## Point defects in crystals that contain germanium compared by change in volume per atom and distance to the site's neighbours

Calculations with SevenNet-0 in SevenNet gave the change in volume per atom and distance to the site's neighbours of the 15 point defects in crystals that contain germanium in this table.

```
crystal     crystal structure                      defect  change in volume (%)  mean distance to neighbours (Å)
Ni3IrSi3Ge                 Pm                    16.7% Sb                 4.845                            2.665
SiGeSn2                   R3m                      25% Sb                 4.721                            2.737
Ti2Si3Ge                   C2  Ga-doped, cell of 36 atoms                 0.008                            2.720
Ge3Sn3N8                  P-6  Al-doped, cell of 28 atoms                 0.094                            1.890
Si4GeSnC4                 I-4  Ga-doped, cell of 40 atoms                -0.054                            2.345
Si9Ge                    Imm2   P-doped, cell of 30 atoms                -0.446                            2.368
SiGe2Sn                 P-4m2                       25% B                -4.838                            2.156
SiGe5N8                    Pm                      20% Sb                 4.127                            2.065
MgGeN2                   P3m1  Ga-doped, cell of 36 atoms                -0.119                            1.852
GeO2                   P3_221                    16.7% Bi                 7.104                            2.146
GeSn3O8                  Immm  Sb-doped, cell of 24 atoms                 0.796                            2.055
Si2Ge3Sn                I-4m2                      3.7% C                -2.398                            1.999
Ti3GeO8                  C222                     4.17% N                 0.404                            1.909
Si3Ge3Sn4                Imm2                    12.5% As                -1.576                            2.538
SiGe5Sn2                  R3m                      25% Bi                 2.170                            2.836
```

Across this table, change in volume per atom and distance to the site's neighbours vary without a clear connection. At 7.104 %, the change in volume per atom of GeO2 with 16.7% Bi is the largest. At -4.838 %, that of SiGe2Sn with 25% B is the smallest.